## Results for crystals of space group P31m: band gaps

Calculations with LDA, carried out in SIESTA, provided the band gaps of the 6 crystals of space group P31m given in the table. All calculations were performed on structures previously relaxed with PBE. The mean atomic mass is given for reference and is derived from the chemical formula alone.

```
crystal        band gap (eV)  mean atomic mass (u)
Mg3Cd3TeS5             1.536                  58.2
Cd3Hg3TeSe2S3          0.000                 110.1
Zn3Cd3TeSe3S2          0.768                  80.2
Ge6Sn3Te3SeS5          0.462                  78.6
Mg3Cd3Te5S             1.148                  90.0
Cd3Hg3Te2SeS3          0.000                 114.1
```

The band gaps and mean atomic masses in the table are broadly anticorrelated: crystals with a larger band gap mostly show a lower mean atomic mass. Counter to this tendency, the mean atomic mass of Mg3Cd3Te5S (90.0 u) is higher than that of Ge6Sn3Te3SeS5 (78.6 u), even though the band gap of Mg3Cd3Te5S is larger (1.148 eV vs 0.462 eV). Band gaps from LDA tend to be smaller than measured band gaps.